## The band gap, mean nearest-neighbour distance and effective electron mass of crystals that contain gold

The table covers 7 crystals that contain gold. Its columns give the band gap, mean nearest-neighbour distance and effective electron mass, as calculated with PBEsol in VASP 6.6.1.

| crystal | band gap (eV) | mean nearest-neighbour distance (Å) | electron mass (mₑ) |
|---|---|---|---|
| Li3AuH4O4 (Cm) | 2.04 | 1.327 | 0.71 |
| Cs6CuAuO2 (P-6m2) | 1.49 | 2.998 | 0.49 |
| ScHf2AuO6 (Pmm2) | 1.42 | 2.011 | 0.42 |
| Al2AgAuS4 (I-4) | 1.24 | 2.321 | 0.18 |
| ZrGaAu (half-Heusler) | 0.62 | 2.694 | 0.36 |
| Cs2AgAuCl6 (I4/mmm) | 0.49 | 2.598 | 0.27 |
| Cs2AgAuBr2Cl4 (Fmmm) | 0.46 | 2.643 | 0.23 |

Most crystals with a larger effective electron mass also show a larger band gap. The tendency does not hold for Cs2AgAuCl6 and Al2AgAuS4. The effective electron mass of Cs2AgAuCl6 is larger: 0.27 mₑ against 0.18 mₑ. But its band gap is smaller: 0.49 eV against 1.24 eV. Of the crystals in the table, Li3AuH4O4 has the largest band gap, at 2.04 eV. Cs2AgAuBr2Cl4 has the smallest, at 0.46 eV.